**Results for sheets that contain sulfur: mean nearest-neighbour distance and density of states near the Fermi level**

Below you will find mean nearest-neighbour distance and density of states near the Fermi level of 9 sheets that contain sulfur. The numbers come from vdW-DF-cx calculations run in SIESTA.

\begin{tabular}{lrrr}
\hline
crystal & form & mean nearest-neighbour distance (Å) & DOS within 0.2 eV of the Fermi level (states/eV per atom) \\
\hline
ReTeS & single layer & 2.52 & 0.80 \\
TaWTe2S2 & 2 layers & 2.55 & 0.70 \\
ZrWS4 & single layer & 2.46 & 0.57 \\
ReMoS4 & single layer & 2.40 & 0.50 \\
ReWS4 & single layer & 2.40 & 0.48 \\
VSnS4 & single layer & 2.42 & 0.43 \\
Al2CuS4 & single layer & 2.28 & 0.38 \\
SnTeS & 3 layers & 2.77 & 0.37 \\
TiSnS4 & single layer & 2.48 & 0.18 \\
\hline
\end{tabular}

There is no obvious pattern connecting density of states near the Fermi level with mean nearest-neighbour distance in the table. For mean nearest-neighbour distance, the range runs from 2.28 Å for Al2CuS4 up to 2.77 Å for SnTeS.